Using GPAW 26.7.0 at the r2SCAN level, I obtained the density of states near the Fermi level, net spin moment per atom and degree of spin polarisation near the Fermi level of 13 crystals that contain iron, as listed below. The geometries come from a prior relaxation with PBE. I obtained the mean atomic mass from the formula of each crystal, not from the calculations.

\begin{tabular}{lrrrr}
\hline
crystal & DOS within 0.2 eV of the Fermi level (states/eV per atom) & net moment per atom (μB) & degree of spin polarisation (\%) & mean atomic mass (u) \\
\hline
FeCo (CsCl type) & 0.3 & 2.410 & 19.29 & 57.39 \\
MnFeCo2 (Cmm2) & 0.7 & 2.329 & 15.93 & 57.16 \\
Fe3Ni (Cu3Au type) & 1.0 & 2.290 & 74.12 & 56.56 \\
Fe2Ni (cubic Laves) & 0.7 & 1.987 & 27.20 & 56.79 \\
FeCo7 (Pmm2) & 0.9 & 1.874 & 71.34 & 58.55 \\
Cr3Ga2Fe3C2 (P-4m2) & 0.8 & 1.139 & 23.60 & 48.70 \\
AlFe3C (Pm-3m) & 0.7 & 1.119 & 45.64 & 41.31 \\
FeGe (P6/mmm) & 0.5 & 1.082 & 1.68 & 64.24 \\
FeGe (P2\_13) & 0.8 & 0.880 & 37.79 & 64.24 \\
RbScFeN2 (P-4m2) & 0.4 & 0.783 & 1.65 & 42.86 \\
Fe2SiGe (P2\_1) & 0.8 & 0.651 & 51.09 & 53.10 \\
Ga2Fe3Mo3C2 (P-4m2) & 0.7 & 0.628 & 26.47 & 61.89 \\
FeCu2SnS4 (I-42m) & 0.1 & 0.498 & 59.29 & 53.74 \\
\hline
\end{tabular}

The net spin moment per atom is largest for FeCo, with 2.410 μB, and smallest for FeCu2SnS4, with 0.498 μB. Knowing the density of states near the Fermi level of a crystal in this table tells me little about its net spin moment per atom. Of the crystals in the table, 3 contain cobalt. Their mean net spin moment per atom is 2.204 μB, against 1.106 μB for the remaining ones.